Calculated volume per atom and net spin moment per atom of crystals of three elements

The table lists volume per atom and net spin moment per atom for 11 crystals of three elements, calculated with PBE in VASP 6.6.1. Mean atomic masses come from the chemical formulas, not from the calculations. PBE usually gives volumes slightly larger than measured ones, and so densities slightly too low.

```
crystal	mean atomic mass (u)	volume per atom (Å³)	net moment per atom (μB)
Fe8Co7Pt (P4/mmm)	66	11.8	2.166
Mn6Ni6C (Fd-3m)	53	11.6	1.688
Cr2HF (P-4m2)	31	10.7	1.375
MnFe4Si3 (Amm2)	45	11.5	1.079
Cd4Co6B (P6_3/mmc)	74	14.7	0.579
CrSnF6 (R-3)	36	15.9	0.464
TmFe2Si2 (I4/mmm)	67	14.9	0.276
SrCo9P5 (P6_3/mmc)	52	12.7	0.000
YMn6Ga6 (Immm)	64	14.8	0.000
La2MnSi3 (P6/mmm)	70	21.8	0.000
HfFeSn (Pnma)	118	18.1	0.000
```

Of all entries, Cr2HF shows the smallest volume per atom, 10.7 Å³, and La2MnSi3 the largest volume per atom, 21.8 Å³. As a rule, where the volume per atom is larger, the net spin moment per atom is smaller. Compare CrSnF6 with SrCo9P5: the volume per atom of CrSnF6 is larger at 15.9 Å³ (against 12.7 Å³), but its net spin moment per atom of 0.464 μB is larger than the 0.000 μB of SrCo9P5. Fe8Co7Pt and Cr2HF likewise go against the tendency. The volume per atom of Fe8Co7Pt is larger (11.8 Å³ against 10.7 Å³), while its net spin moment per atom is larger (2.166 μB against 1.375 μB for Cr2HF).